### Calculated maximum atomic spin moment and gap between filled and empty levels of point defects in crystals that contain scandium

Below are 8 point defects in crystals that contain scandium. Their maximum atomic spin moment and gap between filled and empty levels were calculated with PBE0. The program was VASP 6.6.1. The atomic positions and cells had already been relaxed with PBE.

```
crystal	crystal structure	defect	max. spin moment of an atom (μB)	gap between filled and empty levels (eV)
ScTaPb2O6	Amm2	Al-doped, cell of 30 atoms	0.24	2.46
Sc5In2N7	C2/m	Sc vacancy (site 2 of 3), cell of 41 atoms	0.27	0.00
ScGaN2	R-3m	Pb-doped, cell of 28 atoms	0.28	1.67
ScAlGaN3	P3m1	N interstitial, cell of 37 atoms	0.43	2.76
LiScCoH5	P4/nmm	Ti-doped, cell of 32 atoms	0.44	0.00
MgScGaO4	R3m	Mg-on-Ga antisite, cell of 28 atoms	0.48	1.16
ScAlMgO4	R3m	Ti-doped, +0.5% biaxial strain in the (0001) plane, cell of 28 atoms	0.87	0.00
ScZnInO4	Imma	Mn-doped, cell of 28 atoms	3.80	2.85
```

The gap between filled and empty levels does not tell us much about the maximum atomic spin moment here.